# Calculated Young's modulus and elastic constant C13 of crystals that contain lanthanum

The table below lists the Young's modulus and elastic constant C13 of 18 crystals that contain lanthanum, all calculated with PET-OMAD-S in UPET.

| crystal | structure | Young's modulus (GPa) | C13 (GPa) |
|---|---|---|---|
| La2ZnNiSe6 | R-3 | 49.8 | 52.0 |
| SrLaGe4 | P6/mmm | 34.1 | 29.0 |
| La6MgSi | P4/mmm | 36.0 | 28.5 |
| LaNi2Si2 | I4/mmm | 149.6 | 89.7 |
| LaRu3B2 | P6/mmm | 211.2 | 133.7 |
| LaScP | I4/mmm | 102.6 | 52.0 |
| CsLaSe2 | R-3m | 37.3 | 22.7 |
| BaLaAl4 | P6/mmm | 62.1 | 34.0 |
| La6MgGa | P4/mmm | 34.0 | 25.6 |
| RbLaCl4 | R-3m | 48.2 | 27.0 |
| LaRu3SiSb | P-6m2 | 178.9 | 129.9 |
| LaNi2P2 | I4/mmm | 170.3 | 83.2 |
| La2Sc2Si3 | P-6m2 | 9.6 | 42.3 |
| CsLaAsCl | R3m | 34.3 | 17.4 |
| LaSb2As3 | P-6m2 | 66.5 | 49.3 |
| LaHg2 | P6/mmm | 66.3 | 38.6 |
| LaHfN2 | R-3m | 239.2 | 128.1 |
| La2SO2 | P-3m1 | 108.9 | 58.1 |

For the elastic constant C13, the extremes are LaRu3B2 (133.7 GPa) and CsLaAsCl (17.4 GPa), the former being the highest and the latter the lowest. The Young's modulus and the elastic constant C13 tend to rise together: a higher Young's modulus mostly goes with a higher elastic constant C13. Compare CsLaSe2 with La2Sc2Si3. The Young's modulus is 37.3 GPa for CsLaSe2 and 9.6 GPa for La2Sc2Si3, so CsLaSe2 has the higher Young's modulus, but its elastic constant C13 is lower: 22.7 GPa against 42.3 GPa.